**Values of lattice parameter b, formation energy and mean nearest-neighbour distance in crystals of space group Pbcn**

What follows is a table of lattice parameter b, formation energy and mean nearest-neighbour distance for 8 crystals of space group Pbcn, computed with SevenNet-l3i5 in SevenNet.

| crystal | b (Å) | formation energy (eV/atom) | mean nearest-neighbour distance (Å) |
|---|---|---|---|
| TiO2 | 5.589 | -3.02 | 1.88 |
| GeO2 | 5.396 | -1.57 | 1.89 |
| Ga2O3 | 5.071 | -1.76 | 1.97 |
| HfO2 | 5.786 | -3.54 | 2.05 |
| SnO2 | 5.829 | -1.63 | 2.07 |
| ZrO2 | 5.929 | -3.29 | 2.10 |
| Mo2C | 6.082 | -0.20 | 2.11 |
| In2O3 | 5.590 | -1.54 | 2.17 |

As a rough guide, the crystals whose mean nearest-neighbour distance is larger are mostly also the ones whose lattice parameter b is larger. An example that does not fit is Ga2O3, whose mean nearest-neighbour distance of 1.97 Å is larger than the 1.88 Å of TiO2, while its lattice parameter b, at 5.071 Å, is smaller than the 5.589 Å of TiO2.